The density of states near the Fermi level, mean nearest-neighbour distance and density of 13 crystals that contain lithium are given below. These values come from calculations with LDA in GPAW.

| crystal | structure | DOS within 0.2 eV of the Fermi level (states/eV per atom) | mean nearest-neighbour distance (Å) | density (g/cm³) |
|---|---|---|---|---|
| Li2AgPd | Heusler | 0.23 | 2.572 | 7.24 |
| Li2InCd | F-43m | 0.24 | 2.830 | 5.74 |
| Li2AgSn | F-43m | 0.25 | 2.768 | 6.11 |
| LiMg2Ga | Heusler | 0.26 | 2.827 | 2.99 |
| Li2Al | Cmcm | 0.26 | 2.662 | 1.45 |
| LiPbBi | half-Heusler | 0.26 | 3.122 | 7.50 |
| LiAlCu2 | Heusler | 0.27 | 2.491 | 5.62 |
| LiCu2 | P6/mmm | 0.27 | 2.385 | 6.31 |
| Li2AlAg | F-43m | 0.31 | 2.662 | 4.25 |
| LiAl2Rh | Heusler | 0.37 | 2.573 | 5.18 |
| LiMg2 | P-3m1 | 0.43 | 3.026 | 1.49 |
| Li3Sb | Cu3Au type | 0.45 | 2.894 | 3.45 |
| LiIr | WC type | 0.61 | 2.618 | 12.86 |

Does the density of states near the Fermi level follow the density? For these crystals, no clear pattern emerges. Of all the crystals, LiIr has the highest density of states near the Fermi level, with 0.61 states/eV per atom. At the other end stands Li2AgPd, with 0.23 states/eV per atom.